### Calculated mean nearest-neighbour distance and lattice parameter c for crystals with the hcp structure

None of the numbers in this table were measured. They are the mean nearest-neighbour distance and lattice parameter c of 16 crystals with the hcp structure, computed with PBE in Quantum ESPRESSO.

```
crystal,mean nearest-neighbour distance (Å),c (Å)
Fe,2.4080,3.89
Cu,2.5591,4.19
Os,2.6917,4.35
Rh,2.6999,4.39
Ir,2.7322,4.45
Mo,2.7588,4.89
W,2.7763,4.94
Ta,2.9005,5.14
Ag,2.9169,4.85
Sb,3.3216,5.31
In,3.3626,5.64
Tl,3.4690,5.55
Bi,3.4870,6.03
Pb,3.5385,5.84
La,3.7437,6.08
Sr,4.2594,7.03
```

Of all the crystals in the table, Sr has the largest mean nearest-neighbour distance, at 4.2594 Å, and Fe has the smallest, at 2.4080 Å. The mean nearest-neighbour distance and the lattice parameter c are broadly linked, in that crystals with a larger mean nearest-neighbour distance mostly show a larger lattice parameter c. The tendency does not hold everywhere. Compared with W, Ag has a larger mean nearest-neighbour distance (2.9169 Å against 2.7763 Å) but a smaller lattice parameter c (4.85 Å against 4.94 Å).